**Computed substitution energy and maximum gap near the Fermi level of bismuth-doped crystals**

Below are the substitution energy and maximum gap near the Fermi level of 9 bismuth-doped crystals. All values come from PBEsol calculations run in VASP.

| crystal | crystal structure | defect | substitution energy (eV) | max. gap near the Fermi level (eV) |
|---|---|---|---|---|
| K2BaMgP2O8 | P-3m1 | Bi-doped, cell of 42 atoms | 8.545 | 3.3 |
| Ba2HfTiO6 | Fm-3m | Bi-doped, cell of 40 atoms | 8.123 | 0.9 |
| Sr2ZnN2 | I4/mmm | Bi-doped, cell of 25 atoms | 2.955 | 0.2 |
| Mg5ZnO6 | Cmmm | Bi-doped, cell of 24 atoms | 7.702 | 1.9 |
| MgSe | wurtzite | Bi-doped, cell of 48 atoms | 3.550 | 1.6 |
| InN | wurtzite | Bi-doped, cell of 36 atoms | 1.867 | 0.2 |
| LaScO3 | Pnma | Bi-doped, cell of 40 atoms | 5.983 | 3.8 |
| Zn3Cd2Te2Se3 | R3m | Bi-doped, cell of 30 atoms | 2.200 | 0.2 |
| Mg3Ag2Te4 | P-43m | Bi-doped, cell of 36 atoms | 2.066 | 0.6 |

Ranked by maximum gap near the Fermi level, the crystals largely follow the same ranking in substitution energy, but the match is not exact. One exception is Bi-doped LaScO3 compared with Bi-doped Ba2HfTiO6. Its maximum gap near the Fermi level of 3.8 eV exceeds the 0.9 eV of Bi-doped Ba2HfTiO6, while its substitution energy of 5.983 eV is lower than the 8.123 eV of Bi-doped Ba2HfTiO6. Of the crystals listed, 4 contain oxygen. Their mean maximum gap near the Fermi level is 2.5 eV, while the others average 0.6 eV. Defect energies are given for neutral defects, with atoms exchanged with the pure elements.